Calculated lattice parameter a and density of states near the Fermi level of crystals of space group P3m1 that contain nitrogen

Listed below are 7 crystals of space group P3m1 that contain nitrogen together with their lattice parameter a and density of states near the Fermi level. These values were obtained from RPBE calculations in SIESTA.

```
crystal   a (Å)  DOS within 0.2 eV of the Fermi level (states/eV per atom)
TiMoN     3.036                                                        0.4
HfTiRuN3  3.218                                                        0.5
ZrHfCN    3.238                                                        0.3
HfTiMoN3  3.121                                                        0.5
Ga2PN     3.609                                                        0.1
HfTiVN3   3.098                                                        0.5
Al3PN2    3.344                                                        0.1
```

Of the crystals in the table, Ga2PN has the largest lattice parameter a, at 3.609 Å, and TiMoN has the smallest, at 3.036 Å. As a rule, though not without exceptions, the crystals with the larger lattice parameter a are those with the lower density of states near the Fermi level. This does not hold for HfTiRuN3 and TiMoN. The lattice parameter a is 3.218 Å for HfTiRuN3 and 3.036 Å for TiMoN, whereas the density of states near the Fermi level is 0.5 states/eV per atom for HfTiRuN3 and 0.4 states/eV per atom for TiMoN, so that the density of states near the Fermi level of HfTiRuN3 is higher.